### Table of calculated minimum direct gap, surface energy and electron affinity: films with (100) faces that contain sulfur

The table lists the minimum direct gap, surface energy and electron affinity of 6 films with (100) faces that contain sulfur, calculated with r2SCAN in the unnamed plane-wave code.

```
crystal,crystal structure,film,minimum direct gap (eV),surface energy (J/m²),electron affinity (eV)
KAuS(100),Cmcm,9.4 Å,2.39,0.2,2.0
SrS3(100),Aea2,10.1 Å,1.33,0.3,3.3
AlAgHg2S4(100),I-42m,14.4 Å,1.43,0.4,5.2
ZnCd2Se2S(100),I-4m2,10.5 Å,1.83,0.4,4.1
Cd6TeS5(100),C2,12.6 Å,1.69,0.4,4.3
Ag2S3(100),Fdd2,15.0 Å,1.22,0.5,4.3
```

The surface energy ranges from 0.2 J/m² for KAuS(100) to 0.5 J/m² for Ag2S3(100). A larger electron affinity tends to go with a higher surface energy in this table. The tendency does not hold between AlAgHg2S4(100) and Ag2S3(100): the electron affinity is 5.2 eV for AlAgHg2S4(100) and 4.3 eV for Ag2S3(100), but the surface energy is 0.4 J/m² for AlAgHg2S4(100) and 0.5 J/m² for Ag2S3(100), so AlAgHg2S4(100) has the lower surface energy.